The outward shift of the neighbours, defect formation energy and maximum atomic spin moment shown here for 12 phosphorus vacancies in crystals that contain phosphorus come from r2SCAN calculations run in VASP.

```
crystal     crystal structure                                               defect  mean outward shift of neighbours (Å)  defect formation energy (eV)  max. spin moment of an atom (μB)
Al3Ga2P5                   Cm            P vacancy (site 4 of 5), cell of 29 atoms                                −0.173                         4.533                               0.2
Al3GaP4                  Amm2           P vacancy (next to 4 Al), cell of 31 atoms                                −0.155                         4.677                               0.1
Sr3P2O8                  R-3m                          P vacancy, cell of 51 atoms                                −0.329                        14.058                               0.2
ZnGeP2                  I-42d                          P vacancy, cell of 31 atoms                                 0.060                         2.292                               0.1
B6P                      R-3m                          P vacancy, cell of 27 atoms                                 0.033                         6.623                               0.3
FeP2                     Pnnm                          P vacancy, cell of 23 atoms                                 0.170                         3.418                               0.4
Al5AsP4                  Imm2            P vacancy (site 1 of 2), cell of 29 atoms                                −0.174                         4.754                               0.1
Al5SbAs2P2               Imm2            P vacancy (site 2 of 2), cell of 29 atoms                                −0.150                         4.743                               0.0
GaAlP2                   P3m1  P vacancy (next to 3 Al and 1 Ga), cell of 35 atoms                                −0.155                         4.444                               0.2
Al4AsP3                    Pm            P vacancy (site 1 of 3), cell of 31 atoms                                −0.188                         4.906                               0.1
LaYP2O8                 I-4m2            P vacancy (site 1 of 2), cell of 35 atoms                                −0.291                        13.216                               0.4
CaLiP                   P-62m  P vacancy (next to 3 Ca and 6 Li), cell of 26 atoms                                 0.048                         4.675                               0.0
```

Where the defect formation energy is higher, the outward shift of the neighbours tends to be smaller. One exception is the P vacancy in B6P: its defect formation energy is higher than that of the P vacancy in Al3Ga2P5 (6.623 eV against 4.533 eV), yet its outward shift of the neighbours is larger (0.033 Å against −0.173 Å). The defect formation energy of the P vacancy in Al5AsP4 is 4.754 eV, close to the 4.675 eV of the P vacancy in CaLiP, yet the outward shift of the neighbours is −0.174 Å against 0.048 Å.